For 13 crystals of space group P6/mmm, the table gives the volumes per atom that PBE calculations in VASP 6.6.1 yield. The formula alone fixes the mean atomic mass, so this column does not depend on the calculations.

```
crystal  volume per atom (Å³)  mean atomic mass (u)
La3Si2O                  35.0                    81
Zr3W                     26.8                   114
K5P3                     66.1                    36
TlB8                     10.8                    32
Li5Sc                    19.8                    13
TaC3                     13.5                    54
Sc4PbF2                  31.8                    61
In3PN2                   17.2                    67
W2I                      19.9                   165
PtH5                      9.5                    33
Li2Sc                    19.3                    20
NaLi5                    21.2                    10
TaH                      13.2                    91
```

The data give no clear link between the volume per atom and the mean atomic mass.